**Table of volume per atom and density for crystals that contain lead**

This table holds calculated values, not measured ones: the volume per atom and density of 18 crystals that contain lead, obtained with PBEsol in Quantum ESPRESSO. The mean atomic mass is given by the formula and does not depend on the calculations.

```json
[
  {"crystal": "CsPbCl3 (R3m)", "volume per atom (Å³)": 35.32, "density (g/cm³)": 4.198, "mean atomic mass (u)": 89.29},
  {"crystal": "CsPbCl3 (Amm2)", "volume per atom (Å³)": 34.31, "density (g/cm³)": 4.322, "mean atomic mass (u)": 89.29},
  {"crystal": "PbSe2 (Pbcn)", "volume per atom (Å³)": 29.83, "density (g/cm³)": 6.776, "mean atomic mass (u)": 121.71},
  {"crystal": "LaPb3 (Cu3Au type)", "volume per atom (Å³)": 29.05, "density (g/cm³)": 10.869, "mean atomic mass (u)": 190.13},
  {"crystal": "SnPb (R-3m)", "volume per atom (Å³)": 28.35, "density (g/cm³)": 9.544, "mean atomic mass (u)": 162.95},
  {"crystal": "ZnPbAsP (P3m1)", "volume per atom (Å³)": 24.64, "density (g/cm³)": 6.377, "mean atomic mass (u)": 94.62},
  {"crystal": "In2PbP2 (Cmcm)", "volume per atom (Å³)": 24.25, "density (g/cm³)": 6.830, "mean atomic mass (u)": 99.76},
  {"crystal": "ScPb3S4 (Pm-3m)", "volume per atom (Å³)": 23.76, "density (g/cm³)": 6.942, "mean atomic mass (u)": 99.35},
  {"crystal": "ZrCuPb2 (P4/nmm)", "volume per atom (Å³)": 21.06, "density (g/cm³)": 11.219, "mean atomic mass (u)": 142.29},
  {"crystal": "Au2PbP2 (Cmcm)", "volume per atom (Å³)": 20.63, "density (g/cm³)": 10.673, "mean atomic mass (u)": 132.62},
  {"crystal": "Nb3Pb (Pm-3n)", "volume per atom (Å³)": 18.63, "density (g/cm³)": 10.829, "mean atomic mass (u)": 121.48},
  {"crystal": "BaW2PbO8 (I-4)", "volume per atom (Å³)": 15.65, "density (g/cm³)": 7.428, "mean atomic mass (u)": 70.02},
  {"crystal": "Ba2ZrPbO6 (Fm-3m)", "volume per atom (Å³)": 15.12, "density (g/cm³)": 7.348, "mean atomic mass (u)": 66.91},
  {"crystal": "SrIrPb2O6 (Fm-3m)", "volume per atom (Å³)": 14.88, "density (g/cm³)": 8.822, "mean atomic mass (u)": 79.02},
  {"crystal": "CaPbSb4O12 (P-31m)", "volume per atom (Å³)": 14.09, "density (g/cm³)": 6.066, "mean atomic mass (u)": 51.46},
  {"crystal": "Li4PbN2 (I4_1/amd)", "volume per atom (Å³)": 13.64, "density (g/cm³)": 4.574, "mean atomic mass (u)": 37.57},
  {"crystal": "SrHf2Si6PbO18 (P312)", "volume per atom (Å³)": 13.61, "density (g/cm³)": 4.829, "mean atomic mass (u)": 39.58},
  {"crystal": "SiPbH8 (Amm2)", "volume per atom (Å³)": 9.24, "density (g/cm³)": 4.373, "mean atomic mass (u)": 24.33}
]
```

The volume per atom ranges from 9.24 Å³ for SiPbH8 to 35.32 Å³ for CsPbCl3 (R3m). As a tendency, the mean atomic mass and the volume per atom rise together in this table. The tendency does not hold for ZrCuPb2 and CsPbCl3 (R3m). The mean atomic mass of ZrCuPb2 is 142.29 u and that of CsPbCl3 (R3m) is 89.29 u, but the volume per atom of ZrCuPb2, 21.06 Å³, is smaller than the 35.32 Å³ of CsPbCl3 (R3m). The tendency is likewise broken by Au2PbP2 and CsPbCl3 (Amm2): the mean atomic mass is higher for Au2PbP2 (132.62 u) than for CsPbCl3 (Amm2) (89.29 u), but the volume per atom is smaller for Au2PbP2 (20.63 Å³) than for CsPbCl3 (Amm2) (34.31 Å³). A similar mean atomic mass does not guarantee a similar volume per atom. PbSe2 has 121.71 u and Nb3Pb has 121.48 u, but their volumes per atom are 29.83 Å³ and 18.63 Å³.